## Band gap and density for crystals that contain beryllium

The data set covers 12 crystals that contain beryllium. Their band gap and density are computed values, from r2SCAN calculations run in VASP. Mean atomic mass depends only on the formula, so it is listed as given rather than computed.

```
crystal               band gap (eV)  mean atomic mass (u)  density (g/cm³)
BeTe (zinc blende)             2.37                 68.31              5.0
BeTe (P6_3/mmc)                3.04                 68.31              4.0
SrBeTe5 (P4/mmm)               0.00                104.95              5.6
BeTe (rock salt)               0.00                 68.31              5.9
Be2Sn (antifluorite)           0.00                 45.58              4.6
BeSe (zinc blende)             3.12                 43.99              4.2
MgBe2Te3 (P3m1)                2.29                 70.85              4.5
Be2Ge (antifluorite)           0.00                 30.22              3.9
Be5Te (P3)                     0.23                 28.78              3.0
LuBe (CsCl type)               0.00                 91.99              8.3
TiBe12 (P6/mmm)                0.00                 12.00              2.3
BeCu2GeSe4 (I-4)               0.62                 65.58              5.4
```

- Of the crystals listed, TiBe12 has the lowest density (2.3 g/cm³) and LuBe the highest (8.3 g/cm³).
- There is a broad tendency for a higher mean atomic mass to go with a higher density.
- One counter-example is BeTe (P6_3/mmc), whose mean atomic mass of 68.31 u is higher than the 45.58 u of Be2Sn. Even so, its density is lower, at 4.0 g/cm³ compared with 4.6 g/cm³.
- Although the atoms of BeTe (P6_3/mmc) are heavier than those of Be2Sn, each occupies more space (28.61 Å³ against 16.29 Å³), and this is why BeTe (P6_3/mmc) has the lower density.
- Likewise, MgBe2Te3 has a higher mean atomic mass than BeCu2GeSe4 (70.85 u versus 65.58 u), whilst its density is lower (4.5 g/cm³ versus 5.4 g/cm³).
- With 26.11 Å³ per atom against 20.25 Å³, MgBe2Te3 is the less dense crystal, even though its atoms are heavier than those of BeCu2GeSe4.